**Crystals that contain indium: minimum direct gap, effective electron mass and density**

For 16 crystals that contain indium I calculated the minimum direct gap, effective electron mass and density with r2SCAN, using VASP 6.6.1, and collected the results below. Mean atomic mass comes from the formula alone, not from the calculations.

```
crystal,minimum direct gap (eV),electron mass (mₑ),mean atomic mass (u),density (g/cm³)
In5As2P3 (R3m),0.50,0.043,81.7,5.06
InP (wurtzite),1.11,0.081,72.9,4.71
CaIn2O4 (spinel),2.60,0.313,47.7,5.50
GaIn4BP6 (Cm),0.73,0.177,60.5,4.54
YAlInN3 (Imm2),1.85,0.191,45.5,6.30
InCu2BSe4 (I-4),0.97,0.114,71.1,5.73
MgAlInTe2S2 (C2),1.96,0.277,69.3,3.95
InAlN2 (Pca2_1),2.01,0.214,42.5,5.56
AlIn4Sb5 (R3m),0.32,0.023,109.5,5.34
Ga3InSbAs3 (Cm),0.34,0.029,83.8,5.44
Na2InH4O4F (P4/nmm),3.86,0.538,20.7,2.79
In2Sn2O7 (Fd-3m),1.06,0.181,52.6,7.14
Ga2InAsP2 (I-4m2),1.17,0.090,65.2,4.74
MgIn2GeO6 (P-6m2),0.71,0.198,42.3,5.94
MgZrInIr (F-43m),1.53,1.055,105.6,9.77
AlGaIn6S8 (Amm2),1.12,0.415,65.1,4.19
```

Sorting by density tells little about minimum direct gap. The two look unrelated in this set. Look at CaIn2O4 and Ga3InSbAs3: density of 5.50 g/cm³ and 5.44 g/cm³, nearly equal, minimum direct gap of 2.60 eV and 0.34 eV, clearly not.